Calculated transverse speed of sound, mean nearest-neighbour distance, shear modulus and formation energy for crystals of space group Cm

This table covers 9 crystals of space group Cm. Their transverse speed of sound, mean nearest-neighbour distance, shear modulus and formation energy come from PET-OMAD-S calculations run in UPET.

```
crystal,transverse speed of sound (km/s),mean nearest-neighbour distance (Å),shear modulus (GPa),formation energy (eV/atom)
HfCu2HgSeS3,1.420,2.34,13.43,-0.61
ZnCd2Hg2S5,1.770,2.45,18.69,-0.48
Al2In4Sb2AsP3,2.321,2.52,25.88,-0.21
Si3Ge5SnPb,2.407,2.45,30.63,0.11
Al3Ga3Sb2As3P,2.777,2.45,34.94,-0.29
Ta5Sb3As,2.309,2.72,66.58,-0.29
Y3Sc2Al3N8,4.622,2.18,107.73,-1.55
VW2Si3,3.360,2.47,113.57,-0.31
YScAlN3,4.800,2.18,114.99,-1.62
```

In most pairs, the crystal with the higher transverse speed of sound also has the higher shear modulus. Si3Ge5SnPb and Ta5Sb3As run against this tendency: Si3Ge5SnPb has the higher transverse speed of sound (2.407 km/s against 2.309 km/s), yet its shear modulus is lower, 30.63 GPa against 66.58 GPa. Al2In4Sb2AsP3 and Ta5Sb3As have nearly the same transverse speed of sound, 2.321 km/s and 2.309 km/s, but clearly different shear moduli: 25.88 GPa and 66.58 GPa. At 114.99 GPa, the shear modulus of YScAlN3 is the highest in the set, and at 13.43 GPa, that of HfCu2HgSeS3 is the lowest.

Whether every one of these crystals can be made is not settled by such calculations. Some are known only on paper.